### Computed values of Fermi velocities for crystals of space group P3m1

Listed in the table are the Fermi velocities of 14 crystals of space group P3m1, computed with LDA using the SIESTA code. Before these calculations, the structures had been relaxed with another method, PBEsol. Do not mistake the mean atomic mass for a computed property, because it comes straight from the formula of each crystal.

| crystal | mean atomic mass (u) | mean Fermi velocity (×10⁵ m/s) |
|---|---|---|
| TaWN2 | 98 | 2.591 |
| GeSn2C | 81 | 4.298 |
| FeCoNi | 58 | 2.346 |
| Si2GeC | 35 | 5.369 |
| TiWC | 81 | 2.202 |
| HfRuN2 | 77 | 2.685 |
| GaCuSe2 | 73 | 2.605 |
| VGeSnC | 64 | 2.532 |
| GaCuO2 | 41 | 1.236 |
| FeNiSbBr | 79 | 1.819 |
| Ag2RhIr | 128 | 3.959 |
| Cu2RhIr | 106 | 3.760 |
| NbMoCN | 54 | 3.478 |
| FeNiAsBr | 67 | 1.821 |

The Fermi velocity is highest for Si2GeC (5.369 ×10⁵ m/s) and lowest for GaCuO2 (1.236 ×10⁵ m/s). If you compare the Fermi velocity with the mean atomic mass crystal by crystal, no clear trend appears. Taking the mean Fermi velocity of the 3 crystals that contain germanium gives 4.066 ×10⁵ m/s, and the same mean for all the others gives 2.591 ×10⁵ m/s.